For 13 crystals that contain silver, the densities of states at the Fermi level were computed with PBEsol using VASP 6.6.1, and the results are given in the table. Unlike the other columns, the mean atomic mass is derived from the formula rather than from the calculations.

```
crystal,mean atomic mass (u),DOS at the Fermi level (states/eV per atom)
AgAuHg2 (Pmm2),176.5,0.335
ScAg4 (I4/m),95.3,0.358
NiCuAg4Sn2 (P-4m2),98.9,0.368
Ti3Ag (Cu3Au type),62.9,2.204
GaAg2 (P-62m),95.2,0.291
Ag2Sb2Te3S3 (Cm),93.8,0.186
YAg5 (P6/mmm),104.7,0.496
Zn2AgAu (P4/mmm),108.9,0.232
Ag5As (R32),102.4,0.258
AgHg2N (P4/mmm),130.8,0.377
Ag2As2Te3S3 (Cm),84.5,0.183
CaAg5 (P6/mmm),96.6,0.398
Ag2Au (CdI2 type),137.6,0.263
```

For the crystals listed, the mean atomic mass varies without any clear dependence on the density of states at the Fermi level. The highest density of states at the Fermi level belongs to Ti3Ag (2.204 states/eV per atom), the lowest to Ag2As2Te3S3 (0.183 states/eV per atom).